# Band gaps results for crystals of space group I4/mmm

The following band gaps values were obtained from Quantum ESPRESSO calculations with rSCAN. The set comprised 8 crystals of space group I4/mmm. The geometries used were taken from prior relaxations with PBE. Unlike the other columns, the mean atomic mass came directly from the composition.

<table>
<tr><th>crystal</th><th>band gap (eV)</th><th>mean atomic mass (u)</th></tr>
<tr><td>YC2</td><td>0.0</td><td>37.64</td></tr>
<tr><td>Fe</td><td>0.0</td><td>55.84</td></tr>
<tr><td>Ta2O5</td><td>1.7</td><td>63.13</td></tr>
<tr><td>Cs2RbF3</td><td>5.7</td><td>68.05</td></tr>
<tr><td>Cs2CdCl2F2</td><td>3.9</td><td>69.59</td></tr>
<tr><td>HfNi2Si2</td><td>0.0</td><td>70.41</td></tr>
<tr><td>Cs2CdCl4</td><td>3.6</td><td>74.29</td></tr>
<tr><td>WSi2</td><td>0.0</td><td>80.00</td></tr>
</table>

Across these crystals, the band gap gave no useful indication of the mean atomic mass. The mean band gap was 4.4 eV among the 3 crystals that contain caesium and 0.3 eV among the rest.